Set: 11 films that contain gallium. Quantities: mean nearest-neighbour distance and surface energy. Source: MACE-MPA-0 calculations in MACE.

| crystal | crystal structure | film | mean nearest-neighbour distance (Å) | surface energy (J/m²) |
|---|---|---|---|---|
| Y2GaSn2As(010) | Amm2 | 8.8 Å | 2.970 | 0.8 |
| LuGa3(111) | Cu3Au type | 12.0 Å | 2.914 | 0.9 |
| GaIn4Sb5(100) | Imm2 | 6.8 Å | 2.768 | 0.4 |
| GaInSb2(11-20) | R3m | 4.5 Å | 2.694 | 0.3 |
| V3Ga(010) | Cmmm | 6.2 Å | 2.567 | 1.8 |
| Ga3In2As5(11-20) | R3m | 4.1 Å | 2.482 | 0.4 |
| Al3Ga2SbAs4(11-20) | R3m | 6.1 Å | 2.466 | 0.6 |
| Al4GaAs5(100) | Imm2 | 4.0 Å | 2.437 | 0.6 |
| Al3Ga2P5(010) | Cm | 7.7 Å | 2.338 | 0.8 |
| GaInN2(010) | R-3m | 9.5 Å | 2.018 | 1.1 |
| GaInCu2O4(10-10) | P-3m1 | 13.6 Å | 1.916 | 0.5 |

Top of the range in surface energy: V3Ga(010), 1.8 J/m². Bottom: GaInSb2(11-20), 0.3 J/m². In this set, the mean nearest-neighbour distance does not follow the surface energy. The 3 crystals that contain antimony have a mean surface energy of 0.4 J/m². The rest average 0.9 J/m².